**Computed net spin moment per atom, density of states near the Fermi level and degree of spin polarisation near the Fermi level across crystals that contain aluminium**

The table lists the net spin moment per atom, density of states near the Fermi level and degree of spin polarisation near the Fermi level of 12 crystals that contain aluminium, calculated with revTPSS in VASP 6.6.1. A prior relaxation with PBEsol provided the crystal structures for these calculations. The column for mean atomic mass is derived from the formula alone.

| crystal | structure | net moment per atom (μB) | mean atomic mass (u) | DOS within 0.2 eV of the Fermi level (states/eV per atom) | degree of spin polarisation (%) |
|---|---|---|---|---|---|
| Al5CoCuIrRu2 | Pm | 0.031 | 65.2 | 0.3 | 0.94 |
| Al5CoNi2CuIr | Pm | 0.035 | 56.7 | 0.3 | 2.49 |
| Al5CoCuPt2Ir | Pm | 0.054 | 84.0 | 0.3 | 2.13 |
| La2AlRuO6 | I4/m | 0.100 | 50.2 | 0.4 | 93.28 |
| Cr4AlSnC2 | P-6m2 | 0.142 | 47.2 | 0.9 | 14.77 |
| Al3Co | R-3m | 0.152 | 35.0 | 0.5 | 22.56 |
| AlNi6Au | P4/mmm | 0.268 | 72.0 | 1.0 | 50.77 |
| AlNi6Pt | P4/mmm | 0.291 | 71.8 | 1.3 | 58.93 |
| AlNi6Pd | P4/mmm | 0.310 | 60.7 | 1.2 | 58.45 |
| AlCoNi6 | P4/mmm | 0.588 | 54.8 | 1.0 | 59.36 |
| AlCo | P3m1 | 0.631 | 43.0 | 0.9 | 48.48 |
| MnAl | P4/mmm | 1.165 | 41.0 | 0.5 | 40.59 |

Crystals with a larger net spin moment per atom mostly have a higher density of states near the Fermi level as well, though not without exception. The tendency does not hold for MnAl and AlNi6Au. With 1.165 μB against 0.268 μB, MnAl leads in net spin moment per atom, while its density of states near the Fermi level of 0.5 states/eV per atom is lower than the 1.0 states/eV per atom of AlNi6Au.

A further exception is AlCo, which has a larger net spin moment per atom than AlNi6Pt (0.631 μB against 0.291 μB) but a lower density of states near the Fermi level (0.9 states/eV per atom against 1.3 states/eV per atom). The mean net spin moment per atom is 0.040 μB among the 3 crystals that contain iridium and 0.405 μB among the others. The net spin moment per atom ranges from 0.031 μB for Al5CoCuIrRu2 to 1.165 μB for MnAl. Calculations like these do not tell whether every listed crystal can be made. Some have never been made and exist only on paper.